### Mean nearest-neighbour distances computed for crystals of four elements

The mean nearest-neighbour distances given below for 11 crystals of four elements come from calculations with PBEsol in VASP 6.6.1. The mean atomic mass is not a result of the calculations but follows directly from the formula.

| crystal | structure | mean atomic mass (u) | mean nearest-neighbour distance (Å) |
|---|---|---|---|
| ZnCdCu2Ag2 | Imm2 | 87 | 2.604 |
| HfTi2CN2 | C2/c | 52 | 2.136 |
| CsNaICl | P4/mmm | 80 | 3.242 |
| Al3CoNiRh | Immm | 50 | 2.474 |
| MgZnNF | P3m1 | 31 | 1.939 |
| Sr2PrSbO6 | Fm-3m | 53 | 2.219 |
| CdAg2SnSe4 | I-42m | 95 | 2.591 |
| GaIn2BN4 | P3m1 | 46 | 1.847 |
| W8SiCN6 | Fmm2 | 100 | 2.198 |
| Al3In3PN5 | P3m1 | 44 | 2.013 |
| Ge4TeSeS2 | Cm | 70 | 2.572 |

There is a general tendency for the mean nearest-neighbour distance to be larger where the mean atomic mass is higher. W8SiCN6 and CsNaICl run against this tendency. Although the mean atomic mass of W8SiCN6 is higher, 100 u as against 80 u, its mean nearest-neighbour distance (2.198 Å) is smaller than that of CsNaICl (3.242 Å). At one end of the range sits CsNaICl, whose mean nearest-neighbour distance is 3.242 Å, and at the other end sits GaIn2BN4, with 1.847 Å.

Some of these crystals exist only on paper, and calculations like these do not show which of them can be made.